Here are 18 films that contain sulfur with their surface energy, ionisation energy and minimum direct gap. These values come from r2SCAN calculations run in GPAW.

```
crystal,crystal structure,film,surface energy (J/m²),ionisation energy (eV),minimum direct gap (eV)
Zn2BeSeS2(010),Imm2,5.6 Å,0.616,5.9,3.0
BaNa2S2(11-20),P-3m1,9.1 Å,0.566,4.5,3.0
ZnS(110),zinc blende,9.5 Å,0.554,6.3,3.0
Sr2SeS(110),P4/mmm,15.5 Å,0.417,4.8,2.8
K2S(111),antifluorite,8.6 Å,0.203,3.3,2.6
CdZnS2(11-20),P3m1,7.9 Å,0.387,6.4,2.6
Mg3HgSe2S2(11-20),P3m1,8.3 Å,0.460,6.3,2.5
Ba2S3(110),I4_1md,4.2 Å,0.389,4.4,2.2
NaYS2(11-20),R-3m,9.8 Å,0.972,4.9,2.2
CdPbTeS(11-20),R3m,8.4 Å,0.215,5.1,1.9
Cd5Se2S3(010),Cm,8.4 Å,0.408,6.1,1.9
BaS(11-20),NiAs type,6.6 Å,0.725,4.0,1.9
TlS(100),I4/mcm,7.7 Å,0.193,6.0,1.8
Cs2S3(100),Cmc2_1,15.1 Å,0.195,4.3,1.7
Pb2SeS(100),Pmn2_1,6.4 Å,0.469,4.7,1.3
BaTeS2(100),P-42_1m,3.6 Å,0.451,4.5,1.2
HfSnS4(110),Imma,7.7 Å,0.463,6.4,1.2
PtS(101),P4_2/mmc,12.1 Å,0.895,5.6,0.8
```

In this table I can't see any clear relation between minimum direct gap and surface energy. The surface energy ranges from 0.193 J/m² for TlS(100) up to 0.972 J/m² for NaYS2(11-20).